Let's look at 9 crystals that contain zinc. We use SIESTA 5.4.2 with LDA to calculate their band gap and volume per atom, and the table sums them up.

```json
[
  {"crystal": "ZnCl2 (Pnnm)", "band gap (eV)": 3.288, "volume per atom (Å³)": 19.3},
  {"crystal": "Zr2Zn (I4/mmm)", "band gap (eV)": 0.000, "volume per atom (Å³)": 18.6},
  {"crystal": "Zn2PbTe2Se (Imm2)", "band gap (eV)": 0.811, "volume per atom (Å³)": 31.0},
  {"crystal": "MgZnAu6 (P4/mmm)", "band gap (eV)": 0.000, "volume per atom (Å³)": 16.3},
  {"crystal": "ZnGeN2 (P3m1)", "band gap (eV)": 0.000, "volume per atom (Å³)": 11.3},
  {"crystal": "KZnF3 (cubic perovskite)", "band gap (eV)": 4.191, "volume per atom (Å³)": 12.6},
  {"crystal": "ZrZn4Bi2P2 (P4/mmm)", "band gap (eV)": 0.000, "volume per atom (Å³)": 21.2},
  {"crystal": "MgZn2O3 (I4/mmm)", "band gap (eV)": 1.952, "volume per atom (Å³)": 9.2},
  {"crystal": "Mg2Zn3O5 (Imm2)", "band gap (eV)": 1.776, "volume per atom (Å³)": 11.5}
]
```

We find no clear link between volume per atom and band gap across this table. For ZnGeN2 we find a volume per atom of 11.3 Å³ and a band gap of 0.000 eV. For Mg2Zn3O5 the volume per atom is about the same, 11.5 Å³, but the band gap is clearly different, 1.776 eV.